SIESTA was used to calculate the density of states near the Fermi level and maximum atomic spin moment of 13 point defects in crystals that contain cobalt with LDA, and the results were entered in the table. The crystal structures had been relaxed beforehand with r2SCAN.

```
crystal     crystal structure                               defect  DOS within 0.4 eV of the Fermi level (states/eV per atom)  max. spin moment of an atom (μB)
MnFeCo3Ni3               P4mm                             16.7% Pd                                                       1.35                               2.7
CoNi                     R-3m  Co-on-Ni antisite, cell of 32 atoms                                                       1.30                               1.6
FeCo                CsCl type  Fe-on-Co antisite, cell of 32 atoms                                                       0.96                               2.8
Fe6CoNi2Pd               P4mm                             16.7% Ga                                                       0.95                               2.7
CoNiB                    Ima2                               25% Mn                                                       0.93                               2.5
CaCo2As2               I4/mmm         As vacancy, cell of 24 atoms                                                       0.92                               0.5
CoSi                CsCl type           Zn-doped, cell of 32 atoms                                                       0.82                               0.2
BaCo2Ge2               I4/mmm                               25% Zn                                                       0.79                               0.3
CoNiPt2Si2                R3m                               25% Zn                                                       0.73                               0.2
AlFeCo2               Heusler           Ir-doped, cell of 32 atoms                                                       0.62                               2.7
CoPdO2                   R-3m  Co-on-Pd antisite, cell of 28 atoms                                                       0.61                               1.6
Al4CoNi3                 Pmmm                             16.7% Ag                                                       0.48                               0.0
Al3CoCuIr                P4mm           Ga-doped, cell of 24 atoms                                                       0.33                               0.0
```

The crystals with the higher density of states near the Fermi level generally also had the larger maximum atomic spin moment. Not every crystal followed this tendency. The As vacancy in CaCo2As2, with a density of states near the Fermi level of 0.92 states/eV per atom, had a higher density of states near the Fermi level than Ir-doped AlFeCo2 (0.62 states/eV per atom), yet its maximum atomic spin moment of 0.5 μB was smaller than the 2.7 μB of Ir-doped AlFeCo2.